**Crystals of four elements: density, volume per atom and effective electron mass**

The rows hold 12 crystals of four elements. Their density, volume per atom and effective electron mass are calculated values, obtained with PBEsol in Quantum ESPRESSO 7.5. The mean atomic masses need no calculation. The formulas fix them.

| crystal | density (g/cm³) | mean atomic mass (u) | volume per atom (Å³) | electron mass (mₑ) |
|---|---|---|---|---|
| TaNbAg2O6 (R3) | 8.118 | 59 | 12.0 | 0.61 |
| Hf2SiGeO8 (I-4m2) | 7.243 | 49 | 11.2 | 0.55 |
| Li2TaCo3O8 (R-3m) | 6.247 | 36 | 9.5 | 1.82 |
| AlGa2InO6 (R3) | 6.239 | 38 | 10.0 | 0.25 |
| Zn3GaInO6 (R3m) | 6.130 | 43 | 11.7 | 0.18 |
| AlGaInN3 (P2_1) | 5.733 | 42 | 12.2 | 0.18 |
| LaScAl2O6 (P4/mmm) | 5.487 | 33 | 10.1 | 0.74 |
| Zn3CdTe2S2 (Cmm2) | 5.268 | 78 | 24.7 | 0.10 |
| ZnCdSeS (R3m) | 5.115 | 72 | 23.4 | 0.10 |
| Cs2AgBiBr6 (Fm-3m) | 5.038 | 106 | 35.0 | 0.28 |
| YScAl2N4 (Fmmm) | 4.738 | 30 | 10.7 | 0.37 |
| CsCdAs3O6 (R3) | 4.285 | 51 | 19.9 | 0.89 |

Crystals with a higher mean atomic mass tend to have a larger volume per atom. Hf2SiGeO8 and AlGaInN3 go against this. Hf2SiGeO8 has the higher mean atomic mass (49 u against 42 u) but the smaller volume per atom (11.2 Å³ against 12.2 Å³). The crystals that contain oxygen, 7 of them, have a mean volume per atom of 12.1 Å³. For those that do not, it is 21.2 Å³.